## Results for point defects in crystals that contain hafnium: change in volume per atom and substitution energy

The change in volume per atom and substitution energy in the following table are calculated values. They were obtained with PET-OMat-S in UPET for 16 point defects in crystals that contain hafnium.

```
crystal        crystal structure                                                               defect  change in volume (%)  substitution energy (eV)
Hf3Al2WC2                   P3m1                                            P-doped, cell of 32 atoms                   2.9                      0.83
HfSi2                       Cmcm                                           Al-doped, cell of 30 atoms                   0.3                      0.16
Zr3HfO8                     Amm2                                           Ti-doped, cell of 24 atoms                  -2.3                      1.44
Hf2TiCN2                    P3m1                                            P-doped, cell of 24 atoms                   3.9                      1.28
Hf3Ge2                    P4/mbm                                           Sn-doped, cell of 30 atoms                   1.6                      1.22
Zr2Hf2Si4Se3S               I4mm                                           Ni-doped, cell of 48 atoms                  -0.4                      0.59
HfTiSi3Ge                     Cm                                           Mo-doped, cell of 24 atoms                  -0.3                      1.28
ZrHfAl4C5                    R3m                                           Sn-doped, cell of 33 atoms                   2.0                      2.13
HfNi5                      F-43m                                           Pd-doped, cell of 24 atoms                   1.2                     -0.63
HfTi3C2N2                     Pm                                           Nb-doped, cell of 32 atoms                   0.9                      1.11
HfTiO4                     I-4m2  Ga-doped, −1.6% biaxial strain in the (001) plane, cell of 30 atoms                   0.3                      5.23
ZrHfTi2Si8                    Cm                                           Ta-doped, cell of 24 atoms                   0.5                      0.66
ZrHfN2                    P4/mmm  Ta-doped, −0.8% biaxial strain in the (001) plane, cell of 32 atoms                  -0.4                      1.62
Sr2ZrHfO6                   I4/m                                            K-doped, cell of 40 atoms                   0.3                      3.39
ZrHfTiN3                    P3m1                                           Sn-doped, cell of 24 atoms                   1.4                      6.37
HfSi                        Pnma                                           Ta-doped, cell of 32 atoms                  -0.7                      0.77
```

In this table, the substitution energy and the change in volume per atom show no clear relation. On average, the change in volume per atom is 2.4 % for the 4 crystals that contain carbon. For the remaining crystals it is 0.1 %. The largest change in volume per atom in the table belongs to P-doped Hf2TiCN2 and the smallest change in volume per atom to Ti-doped Zr3HfO8. The defects are neutral, and their energies are given for atoms exchanged with the pure elements.